We report the gap between filled and empty levels, distance to the site's neighbours and maximum atomic spin moment of 8 point defects in crystals that contain titanium. All values were computed with r2SCAN in the unnamed plane-wave code.

```
crystal,crystal structure,defect,gap between filled and empty levels (eV),mean distance to neighbours (Å),max. spin moment of an atom (μB)
Mg2TiO4,spinel,3.12% Cl,1.286,2.39,0.41
SrTiO3,I4/mcm,"Rh-doped, cell of 40 atoms",1.186,2.74,2.28
Y2Ti2O7,Fd-3m,"P-doped, cell of 44 atoms",1.087,2.40,0.37
La2Ti2O7,Cmc2_1,"Fe-doped, cell of 44 atoms",1.054,1.92,2.99
Ti3SnO8,Immm,12.5% N,1.018,2.06,0.66
TiO2,P6_222,16.7% N,0.710,1.90,0.61
Li2TiF6,P4_2/mnm,"Fe-doped, cell of 36 atoms",0.427,1.84,3.16
MgTiO3,R-3,"Sb-doped, cell of 40 atoms",0.000,2.22,0.12
```

Rh-doped SrTiO3 has the largest distance to the site's neighbours in the table, at 2.74 Å. Fe-doped Li2TiF6 has the smallest, at 1.84 Å. We observe a positive trend between the distance to the site's neighbours and the gap between filled and empty levels. Exceptions may occur. An exception appears for Sb-doped MgTiO3 and Fe-doped La2Ti2O7. Their distances to the site's neighbours are 2.22 Å and 1.92 Å, so the distance to the site's neighbours of Sb-doped MgTiO3 is larger. Their gaps between filled and empty levels are 0.000 eV and 1.054 eV, so the gap between filled and empty levels of Sb-doped MgTiO3 is smaller.